## Crystals of space group R3m that contain nitrogen and their minimum direct gaps

The table that follows gathers 8 crystals of space group R3m that contain nitrogen together with their minimum direct gaps. The values are not measured but calculated, with r2SCAN as implemented in the unnamed plane-wave code. The crystal structures used here had previously been relaxed with PBEsol. Note that only the mean atomic mass is not calculated here: it is determined by the formula.

| crystal | mean atomic mass (u) | minimum direct gap (eV) |
|---|---|---|
| HfSi2N4 | 42 | 2.77 |
| ZrSi2N4 | 29 | 2.62 |
| Si2GeN4 | 26 | 3.21 |
| GaIn3N4 | 59 | 0.15 |
| AlGa4N5 | 38 | 2.52 |
| HfGeN2 | 70 | 1.70 |
| Sc2GaIn2N5 | 46 | 1.92 |
| ZrHf2N4 | 72 | 1.31 |

No crystal in the table exceeds Si2GeN4 in minimum direct gap (3.21 eV), and none falls below GaIn3N4 (0.15 eV). There is a tendency, though not a strict one, for the minimum direct gap to decrease as the mean atomic mass increases. Consider HfSi2N4 and ZrSi2N4. The mean atomic mass is 42 u for HfSi2N4 and 29 u for ZrSi2N4, so HfSi2N4 has the higher mean atomic mass. Its minimum direct gap, however, is larger: 2.77 eV, as against 2.62 eV. The 3 crystals that contain silicon have a mean minimum direct gap of 2.87 eV, the others one of 1.52 eV.